The following table contains calculated mean nearest-neighbour distance and minimum optical phonon frequency for 10 crystals of space group I4mm. The calculations used MACE-MPA-0 as implemented in MACE.

```
crystal      mean nearest-neighbour distance (Å)  min. optical phonon at Γ (cm⁻¹)
VCoCu                                      2.438                            160.5
AlCuAg                                     2.614                            123.8
ScIrSi3                                    2.442                             91.3
BaSrRuO4                                   2.193                             88.7
KLaCrO4                                    2.100                             45.7
Ti2Cu3RuW2                                 2.598                             42.8
Sr2CaTi2O7                                 2.097                            -64.9
KLaMoO4                                    2.150                            -68.5
KLaWO4                                     2.153                            -74.2
Ca3Zr2Te3S4                                2.658                            -79.3
```

- In this table the mean nearest-neighbour distance and the minimum optical phonon frequency show no clear relation.
- Averaged over the 3 crystals that contain copper, the minimum optical phonon frequency is 109.0 cm⁻¹. Over the other crystals it is -8.7 cm⁻¹.
- KLaCrO4 and Sr2CaTi2O7 differ little in mean nearest-neighbour distance, 2.100 Å compared with 2.097 Å, but considerably in minimum optical phonon frequency, 45.7 cm⁻¹ compared with -64.9 cm⁻¹.

The phonon frequencies in the table include negative values, which stand for imaginary frequencies. The structure is accordingly not stable in this form.